MACE-MPA-0+D3(BJ) calculations with MACE 0.3.16 were performed for 12 point defects in crystals that contain sulfur, and the resulting maximum shift of a host atom and outward shift of the neighbours are given in the table.

```
crystal,crystal structure,defect,max. shift of a host atom (Å),mean outward shift of neighbours (Å)
Sn4Se3S5,P3m1,"S vacancy (site 1 of 5), cell of 35 atoms",0.636,0.062
GeS2,P4_2/nmc,"Ge-on-S antisite, cell of 24 atoms",0.402,-0.104
Cd3Se2S,Cm,"Cd vacancy (site 6 of 6), cell of 35 atoms",0.329,-0.205
ZnCd3S4,P3m1,"Cd-on-Zn antisite, cell of 32 atoms",0.167,0.143
Zn4CdS5,R3m,"Cd-on-Zn antisite (site 1 of 4), cell of 30 atoms",0.157,0.156
Be4CdSe4S,Imm2,"Be vacancy (next to 4 Se), cell of 29 atoms",0.157,0.018
CdCu2SnS4,I-42m,"Cu vacancy, cell of 31 atoms",0.122,-0.088
Cd5Te2SeS2,R3m,"Se-on-S antisite (site 1 of 2), cell of 30 atoms",0.111,0.085
Ga4TeSe2S,P3m1,"Ga-on-S antisite, cell of 32 atoms",0.111,-0.044
CdS,rock salt,"S vacancy, cell of 31 atoms",0.075,0.075
WSeS,P-6m2,"Se-on-S antisite, cell of 24 atoms",0.039,-0.023
HfSnS4,P3m1,"Hf-on-Sn antisite, cell of 24 atoms",0.033,-0.021
```

The outward shift of the neighbours and the maximum shift of a host atom of the listed crystals do not appear to be correlated in any clear way.